This screening covers 10 crystals that contain indium. For each crystal, the band gap, mean nearest-neighbour distance and minimum optical phonon frequency were computed at the PBE+D3(BJ) level using VASP 6.6.1.

| crystal | band gap (eV) | mean nearest-neighbour distance (Å) | min. optical phonon at Γ (cm⁻¹) |
|---|---|---|---|
| InB3PN3 (Pmm2) | 0.17 | 1.59 | -162.3 |
| TaInAs2Cl2 (Pm) | 0.00 | 2.55 | -58.7 |
| InS (P-6m2) | 0.75 | 2.53 | 21.8 |
| In2SeS (P2_1/m) | 0.67 | 2.62 | 33.2 |
| MgIn2Se4 (spinel) | 0.91 | 2.63 | 36.9 |
| In2BiSb (P4mm) | 0.00 | 3.08 | 45.5 |
| InP (wurtzite) | 0.68 | 2.55 | 50.6 |
| InAg (WC type) | 0.00 | 2.94 | 76.4 |
| InN (wurtzite) | 0.00 | 2.17 | 82.3 |
| GaInN2 (P-4m2) | 0.27 | 2.02 | 143.4 |

The minimum optical phonon frequency of GaInN2 is the highest in this set, at 143.4 cm⁻¹. At the other end, InB3PN3 has a minimum optical phonon frequency of -162.3 cm⁻¹. Minimum optical phonon frequency and band gap show no clear relation in this table. In the table of phonon frequencies, imaginary frequencies are listed as negative numbers. Where such a value appears, the structure is not stable as given.